Crystals of space group Pm-3m that contain bromine compared by bulk modulus, volume per atom and shear modulus

I ran PBEsol calculations in Quantum ESPRESSO for 11 crystals of space group Pm-3m that contain bromine, and the table collects the resulting bulk modulus, volume per atom and shear modulus.

```json
[
  {"crystal": "Rb4I3Br", "bulk modulus (GPa)": 11.61, "volume per atom (Å³)": 46.60, "shear modulus (GPa)": 5.6},
  {"crystal": "Rb4IBr3", "bulk modulus (GPa)": 12.93, "volume per atom (Å³)": 42.44, "shear modulus (GPa)": 6.4},
  {"crystal": "Rb4BrCl3", "bulk modulus (GPa)": 15.72, "volume per atom (Å³)": 36.37, "shear modulus (GPa)": 8.0},
  {"crystal": "Rb3AgBr4", "bulk modulus (GPa)": 18.11, "volume per atom (Å³)": 35.30, "shear modulus (GPa)": 7.7},
  {"crystal": "Na4Br3Cl", "bulk modulus (GPa)": 22.32, "volume per atom (Å³)": 25.18, "shear modulus (GPa)": 12.7},
  {"crystal": "Na3LiBr4", "bulk modulus (GPa)": 22.85, "volume per atom (Å³)": 24.75, "shear modulus (GPa)": 13.2},
  {"crystal": "K4BrF3", "bulk modulus (GPa)": 23.63, "volume per atom (Å³)": 24.24, "shear modulus (GPa)": 13.0},
  {"crystal": "Li4IBr3", "bulk modulus (GPa)": 26.72, "volume per atom (Å³)": 21.45, "shear modulus (GPa)": 17.4},
  {"crystal": "Li3AgBr4", "bulk modulus (GPa)": 35.31, "volume per atom (Å³)": 21.23, "shear modulus (GPa)": 15.4},
  {"crystal": "Ca3AsBr3", "bulk modulus (GPa)": 37.95, "volume per atom (Å³)": 28.69, "shear modulus (GPa)": 24.5},
  {"crystal": "LiAg3Br4", "bulk modulus (GPa)": 46.69, "volume per atom (Å³)": 22.53, "shear modulus (GPa)": 11.8}
]
```

Rb4I3Br has the largest volume per atom here (46.60 Å³), while Li3AgBr4 sits at the other end with 21.23 Å³. I see a general tendency for the bulk modulus to be lower when the volume per atom is larger. It is a tendency, not a law. Ca3AsBr3 and K4BrF3 break the pattern. With 28.69 Å³, Ca3AsBr3 has the larger volume per atom (against 24.24 Å³ for K4BrF3), while its bulk modulus of 37.95 GPa is higher than the 23.63 GPa of K4BrF3. LiAg3Br4 and Li3AgBr4 also go against the trend. With 22.53 Å³, the volume per atom of LiAg3Br4 is larger than the 21.23 Å³ of Li3AgBr4, but its bulk modulus is higher, at 46.69 GPa compared with 35.31 GPa. On average, the volume per atom is 40.18 Å³ for the 4 crystals that contain rubidium and 24.01 Å³ for the rest.